What follows are the calculated outward shift of the neighbours, maximum shift of a host atom and defect formation energy of 18 point defects in crystals that contain ruthenium. The method was PBEsol, and the program was VASP.

| crystal | crystal structure | defect | mean outward shift of neighbours (Å) | max. shift of a host atom (Å) | defect formation energy (eV) |
|---|---|---|---|---|---|
| RuSb2 | Pnnm | Ru-on-Sb antisite, cell of 24 atoms | -0.166 | 0.26 | 4.37 |
| RuAsP | Pmn2_1 | As-on-Ru antisite, cell of 24 atoms | 0.108 | 0.26 | 4.04 |
| Ti5NbRu6 | I4/mmm | Ti vacancy (site 1 of 3), cell of 23 atoms | 0.005 | 0.11 | 3.62 |
| RuSi | P2_13 | Si vacancy, cell of 31 atoms | -0.040 | 0.10 | 3.25 |
| Ru6WMo | P-6m2 | Ru vacancy (site 2 of 2), cell of 23 atoms | -0.013 | 0.04 | 3.00 |
| IrRuO4 | Cmmm | Ir vacancy, −1.5% biaxial strain in the (100) plane, cell of 23 atoms | 0.138 | 0.18 | 2.71 |
| ZnRu2Ge | P4/mmm | Zn vacancy, cell of 31 atoms | 0.016 | 0.09 | 2.57 |
| Ir6Ru | C2/m | Ir vacancy (next to 9 Ir and 3 Ru), cell of 27 atoms | -0.026 | 0.04 | 2.28 |
| Al4NiRhRu2 | Pmm2 | Ni-on-Al antisite (next to 6 Al, 2 Rh and 6 Ru), cell of 32 atoms | -0.018 | 0.04 | 2.14 |
| RuBiO3 | R3c | Ru-on-Bi antisite, cell of 30 atoms | -0.184 | 0.41 | 2.12 |
| PtRu2 | R32 | Pt vacancy, cell of 23 atoms | -0.050 | 0.11 | 2.02 |
| Pt5Ru3 | C2/m | Ru vacancy (next to 5 Pt and 7 Ru), cell of 23 atoms | -0.017 | 0.06 | 1.98 |
| Ta2NbRu3 | P4/mmm | Ta vacancy, cell of 23 atoms | -0.020 | 0.12 | 1.97 |
| AlRu | R-3m | Ru vacancy, −1.5% biaxial strain in the (111) plane, cell of 31 atoms | -0.005 | 0.02 | 1.62 |
| Al4CoRu | R-3m | Co-on-Al antisite (10-fold site), cell of 24 atoms | -0.042 | 0.19 | 1.36 |
| TaRuSb | half-Heusler | Sb-on-Ta antisite, cell of 24 atoms | 0.024 | 0.05 | 1.28 |
| Al2CoRu | Heusler | Al-on-Ru antisite, cell of 32 atoms | 0.090 | 0.09 | 0.99 |
| TiTaRu2 | P4/mmm | Ti-on-Ta antisite, cell of 32 atoms | -0.015 | 0.04 | -0.96 |

The outward shift of the neighbours spans a range from -0.184 Å for the Ru-on-Bi antisite in RuBiO3 to 0.138 Å for the Ir vacancy in IrRuO4. Sorting the crystals by outward shift of the neighbours does not sort them by maximum shift of a host atom in any recognisable way.

These are neutral defects. The energies take the pure elements as the source and sink of atoms.